### Reflectance at 589 nm and effective electron mass for a set of crystals that contain boron

The reflectance at 589 nm and effective electron mass given here for 6 crystals that contain boron came from PBEsol calculations run in GPAW.

| crystal | structure | reflectance at 589 nm (%) | electron mass (mₑ) |
|---|---|---|---|
| BAs | zinc blende | 30.37 | 0.29 |
| CuBS2 | I-42d | 29.48 | 0.48 |
| Al3B3SbP2N3 | P31m | 29.81 | 0.28 |
| BP | zinc blende | 28.85 | 0.31 |
| B2AsP | P-4m2 | 29.68 | 0.34 |
| CuBSe2 | I-42d | 35.04 | 0.42 |

The reflectance at 589 nm was highest for CuBSe2 and lowest for BP, with values of 35.04 % and 28.85 %. Across these crystals, the effective electron mass and the reflectance at 589 nm varied without any clear relation to each other. Of the crystals in the table, 3 contain phosphorus. Their mean reflectance at 589 nm was 29.45 %, against 31.63 % for the others.